This table contains 6 crystals of space group Cm that contain carbon with their estimated Vickers hardness, Debye temperature and formation energy, calculated with PET-OMat-S in UPET 0.3.1.

```
crystal,estimated Vickers hardness (GPa),elastic Debye temperature (K),formation energy (eV/atom)
Si4SnC,6.09,421.75,0.42
Ge13C3,7.26,370.60,0.43
Si7Ge3C2,9.79,547.97,0.22
Si9C,9.91,651.87,0.10
Si4GeSn2C5,15.32,628.14,0.30
Si5SnC6,23.57,906.87,-0.04
```

The data show a general tendency for Debye temperature to fall as formation energy rises. The tendency does not hold for Si4GeSn2C5 compared with Si7Ge3C2. Although Si4GeSn2C5 has the higher formation energy (0.30 eV/atom, against 0.22 eV/atom for Si7Ge3C2), its Debye temperature of 628.14 K is higher than the 547.97 K of Si7Ge3C2. The 3 crystals that contain germanium have a mean formation energy of 0.32 eV/atom. For the others, the mean is 0.16 eV/atom.